Calculations with SevenNet-l3i5 in SevenNet 0.13.0 were carried out for 11 crystals that contain scandium, and the resulting formation energy and density are tabulated below.

| crystal | structure | formation energy (eV/atom) | density (g/cm³) |
|---|---|---|---|
| RbScO2 | P6_3/mmc | -2.6658 | 4.5 |
| Sc2TaNbFe2Ru2 | Pma2 | -0.3559 | 9.1 |
| ScInP2 | P4/mmm | -0.7062 | 4.6 |
| MgScInC | P-6m2 | -0.1691 | 4.3 |
| ScGa3O6 | Cm | -2.2651 | 5.0 |
| ScIn3O6 | Cm | -1.9876 | 6.0 |
| Gd4LuSc3O12 | P-1 | -3.5149 | 7.2 |
| ScGaInN3 | Cm | -0.6547 | 5.3 |
| Sc6FeTe2 | P-62m | -0.6492 | 4.9 |
| ScBN2 | R3m | -0.7939 | 3.4 |
| ScVZn2 | P4/mmm | -0.1666 | 5.8 |

When the formation energy is compared with the density, no consistent pattern is found for these crystals. The highest density in the table is found for Sc2TaNbFe2Ru2, at 9.1 g/cm³, and the lowest density for ScBN2, at 3.4 g/cm³.